We calculated density of states near the Fermi level and lattice parameter a for 6 crystals with the bcc structure with TPSS, using VASP. The table gives the results.

```
crystal	DOS within 0.2 eV of the Fermi level (states/eV per atom)	a (Å)
Cr	0.671	2.82
Mo	0.618	3.15
W	0.447	3.17
Li	0.472	3.45
Sn	0.582	3.77
Sr	1.332	4.75
```

The lattice parameter a is largest for Sr, at 4.75 Å, and smallest for Cr, at 2.82 Å. There is no evident relation between the lattice parameter a and the density of states near the Fermi level among the crystals listed.